Mean nearest-neighbour distance and electron affinity for sheets that contain hafnium

Here is what I got for 11 sheets that contain hafnium. The table lists their mean nearest-neighbour distance and electron affinity, all calculated with r2SCAN in the unnamed plane-wave code.

| crystal | mean nearest-neighbour distance (Å) | electron affinity (eV) |
|---|---|---|
| HfTe2 | 2.894 | 4.74 |
| HfSe3 | 2.533 | 4.78 |
| HfSe2 | 2.675 | 4.90 |
| Zr2Hf2Te4Se3S | 2.701 | 4.99 |
| ZrHfTe2Se2 | 2.751 | 4.99 |
| Zr2Hf2Te4SeS3 | 2.668 | 5.04 |
| HfS2 | 2.547 | 5.04 |
| Hf2SeS3 | 2.565 | 5.06 |
| Zr3HfS8 | 2.556 | 5.24 |
| HfTiSe2S2 | 2.504 | 5.51 |
| Hf3TiS8 | 2.497 | 5.63 |

- The mean nearest-neighbour distance ranges from 2.497 Å for Hf3TiS8 up to 2.894 Å for HfTe2.
- As a rough trend, the entries with a larger electron affinity have a smaller mean nearest-neighbour distance.
- It doesn't hold for every pair. For Zr2Hf2Te4SeS3 I get an electron affinity of 5.04 eV and a mean nearest-neighbour distance of 2.668 Å, for HfSe3 an electron affinity of 4.78 eV and a mean nearest-neighbour distance of 2.533 Å, so Zr2Hf2Te4SeS3 has the larger electron affinity but its mean nearest-neighbour distance is larger.